**Calculated degree of spin polarisation near the Fermi level and net spin moment per atom across crystals that contain platinum**

The values of degree of spin polarisation near the Fermi level and net spin moment per atom in the table come from PBE calculations in FLEUR on 10 crystals that contain platinum.

| crystal | structure | degree of spin polarisation (%) | net moment per atom (μB) |
|---|---|---|---|
| Al3CoPtRu | P4mm | 7.79 | 0.0 |
| NiCu2Pt | P3m1 | 54.38 | 0.1 |
| NiPt | R-3m | 66.48 | 0.5 |
| Ni3Pt | Pmmm | 73.03 | 0.6 |
| Al2Co5Pt | R-3m | 59.13 | 0.9 |
| FePdPt | P3m1 | 52.49 | 1.2 |
| Mn2Co3Pt3 | P-4m2 | 6.20 | 1.5 |
| MnFe3Pt4 | I4/mmm | 36.73 | 1.7 |
| Fe5Ni3Pt2 | R-3m | 77.19 | 1.7 |
| MnFe2Pt3 | P4/mmm | 35.68 | 1.8 |

Of all entries, MnFe2Pt3 has the largest net spin moment per atom, at 1.8 μB, and Al3CoPtRu has the smallest, at 0.0 μB. Across the table, the degree of spin polarisation near the Fermi level gives no clear guide to the net spin moment per atom. The 4 crystals that contain iron have a mean net spin moment per atom of 1.6 μB, the others one of 0.6 μB.